# Volume per atom, Fermi velocity and density of states near the Fermi level of crystals with the Heusler structure

In this section I turn to 8 crystals with the Heusler structure. Their volume per atom, Fermi velocity and density of states near the Fermi level, as listed below, come from calculations with WC that I carried out in GPAW.

| crystal | volume per atom (Å³) | mean Fermi velocity (×10⁵ m/s) | DOS within 0.2 eV of the Fermi level (states/eV per atom) |
|---|---|---|---|
| MnFe2Si | 10.670 | 1.3 | 1.01 |
| CrAlFe2 | 11.100 | 1.2 | 1.16 |
| TiAlFe2 | 12.061 | 2.1 | 0.90 |
| BeGaPt2 | 13.271 | 7.3 | 0.46 |
| LiGa2Rh | 13.663 | 8.1 | 0.39 |
| Mg2PdPt | 15.534 | 7.7 | 0.37 |
| LiIn2Rh | 16.750 | 9.0 | 0.37 |
| LiMg2Tl | 20.619 | 7.1 | 0.28 |

Looking down the table, I see that the crystals with a larger volume per atom mostly show a lower density of states near the Fermi level. A counterexample: CrAlFe2 (volume per atom 11.100 Å³, density of states near the Fermi level 1.16 states/eV per atom) and MnFe2Si (volume per atom 10.670 Å³, density of states near the Fermi level 1.01 states/eV per atom). The volume per atom of CrAlFe2 is larger, yet its density of states near the Fermi level is higher.

If I take only the 3 crystals that contain iron, the mean volume per atom comes to 11.277 Å³. The remaining crystals give a mean of 15.967 Å³. The volume per atom ranges from 10.670 Å³ for MnFe2Si to 20.619 Å³ for LiMg2Tl.